The table below lists the density of states near the Fermi level and maximum atomic spin moment of 16 crystals of space group P2/m. All values were calculated with r2SCAN in VASP 6.6.1. Before these calculations, the structures were relaxed with PBEsol.

| crystal | DOS within 0.2 eV of the Fermi level (states/eV per atom) | max. spin moment of an atom (μB) |
|---|---|---|
| MnNiPd2O4 | 0.264 | 3.0 |
| CoCuAg2 | 0.405 | 1.9 |
| CoNiPd2O4 | 0.413 | 1.1 |
| MnPdTe2Se2 | 0.479 | 3.3 |
| Al2CoNi | 0.487 | 1.1 |
| MnFe2Ni3 | 0.576 | 3.4 |
| FeCoNiPt | 0.584 | 3.1 |
| Fe5Ni3Pt2 | 0.592 | 3.0 |
| MnFe3 | 0.657 | 2.4 |
| Co2CuAg3 | 0.685 | 2.0 |
| FeNiPd2 | 0.724 | 3.3 |
| FeNi2 | 0.746 | 2.9 |
| Co4PdPt2Ir | 0.813 | 2.1 |
| MnCoNi2 | 0.845 | 3.3 |
| CoPd2Pt | 0.964 | 2.2 |
| Mn2FeNi | 1.225 | 2.8 |

Within this set of crystals, the maximum atomic spin moment and the density of states near the Fermi level showed no clear connection.